Set: 12 silicon vacancies. Quantities: defect formation energy, maximum shift of a host atom and outward shift of the neighbours. Source: PET-OMat-S calculations in UPET.

| crystal | crystal structure | defect | defect formation energy (eV) | max. shift of a host atom (Å) | mean outward shift of neighbours (Å) |
|---|---|---|---|---|---|
| Si5GeSnC5 | P3m1 | Si vacancy (site 3 of 5), cell of 35 atoms | 5.058 | 0.403 | 0.351 |
| Al2SiO5 | P-1 | Si vacancy (site 1 of 2), cell of 31 atoms | 14.393 | 0.272 | 0.200 |
| Nb3WSi8 | Immm | Si vacancy (site 1 of 3), cell of 35 atoms | 2.702 | 0.087 | 0.019 |
| Si4Ge3C | Pm | Si vacancy (site 1 of 8), cell of 31 atoms | 1.716 | 0.503 | -0.231 |
| Si5SnC6 | P3m1 | Si vacancy (site 2 of 5), cell of 47 atoms | 6.596 | 0.246 | 0.226 |
| V3Si | Pm-3n | Si vacancy, cell of 31 atoms | 4.552 | 0.040 | -0.007 |
| Si11Sn | P-4m2 | Si vacancy (site 6 of 6), cell of 23 atoms | 3.389 | 0.910 | -0.171 |
| Si3Sn2C | P3m1 | Si vacancy (next to 4 Si), cell of 23 atoms | 0.448 | 2.040 | -0.580 |
| ZrHfCu2Si4 | P4mm | Si vacancy (site 3 of 3), cell of 31 atoms | 2.021 | 0.062 | 0.029 |
| Si3Ge | P-4m2 | Si vacancy (next to 4 Si), cell of 63 atoms | 3.375 | 0.406 | -0.391 |
| Si2Ge3SnN8 | Pm | Si vacancy (site 1 of 2), cell of 27 atoms | 10.894 | 0.262 | 0.069 |
| Ni6SiGe | P4/mmm | Si vacancy, cell of 31 atoms | 3.499 | 0.062 | -0.002 |

A larger outward shift of the neighbours usually goes with a higher defect formation energy in this table. Compare the Si vacancy in ZrHfCu2Si4 and the Si vacancy in V3Si. The Si vacancy in ZrHfCu2Si4 has the larger outward shift of the neighbours, 0.029 Å against -0.007 Å. Its defect formation energy, 2.021 eV, is still lower than the 4.552 eV of the Si vacancy in V3Si. The defect formation energy is highest for the Si vacancy in Al2SiO5 and lowest for the Si vacancy in Si3Sn2C. The two values are 14.393 eV and 0.448 eV. Each defect is neutral. Its energy counts atoms as exchanged with the pure elements.